For 6 crystals of three elements, the densities of states near the Fermi level were calculated with MS0 in VASP 6.6.1. The results are given below. The crystal structures were relaxed with PBEsol before these calculations. The mean atomic mass is computed from the formula and is not an output of the calculations.

| crystal | structure | DOS within 0.2 eV of the Fermi level (states/eV per atom) | mean atomic mass (u) |
|---|---|---|---|
| Gd2BiN | P4/nmm | 0.09 | 134.37 |
| La2BiN | P4/nmm | 0.09 | 125.20 |
| BaCo2Ge2 | I4/mmm | 0.29 | 80.09 |
| MnGaNi2 | I4/mmm | 0.38 | 60.51 |
| In2BiN | P4/nmm | 0.41 | 113.16 |
| MnFe2Co | P4/mmm | 0.69 | 56.39 |

The mean atomic mass mostly decreases as the density of states near the Fermi level increases, with some exceptions. The tendency does not hold for In2BiN and BaCo2Ge2. Although In2BiN has a higher density of states near the Fermi level (0.41 states/eV per atom against 0.29 states/eV per atom), its mean atomic mass is higher (113.16 u against 80.09 u). Splitting the table, the 3 crystals that contain bismuth give a mean density of states near the Fermi level of 0.20 states/eV per atom and the others a mean of 0.45 states/eV per atom.